PBE calculations with GPAW 26.7.0 were performed for 11 crystals of space group Fm-3m, and the resulting density, formation energy, volume per atom and net spin moment per atom are given in the table.

```
crystal    density (g/cm³)  formation energy (eV/atom)  volume per atom (Å³)  net moment per atom (μB)
K6MnCl8                2.0                       -1.83                32.510                      0.33
VCrCl2F6               3.7                       -1.70                12.907                      0.30
VMoCl2F6               4.1                       -1.69                13.598                      0.30
RbKCo2F6               4.2                       -2.13                14.159                      0.00
VWCl2F6                4.9                       -1.74                14.315                      0.30
Fe3Si                  7.3                       -0.30                11.110                      1.25
Sr2OsGeO6              7.3                       -1.87                12.093                      0.20
Ba2CdOsO6              7.5                       -1.83                14.847                      0.20
TaFePb2O6              9.4                       -1.71                13.203                      0.50
FeMo3                  9.6                        0.13                14.786                      0.51
TaFe3                 11.2                       -0.11                12.914                      1.27
```

The upper end of the net spin moment per atom range is occupied by TaFe3 (1.27 μB) and the lower end by RbKCo2F6 (0.00 μB). Crystals with a higher formation energy tend to show a larger net spin moment per atom as well.

One counterexample is found in VCrCl2F6, whose formation energy is higher than that of K6MnCl8 (-1.70 eV/atom against -1.83 eV/atom) while its net spin moment per atom is smaller (0.30 μB against 0.33 μB). When the crystals are divided according to whether they contain iron, mean net spin moments per atom of 0.88 μB (for the 4 that do) and 0.23 μB (for the others) are obtained.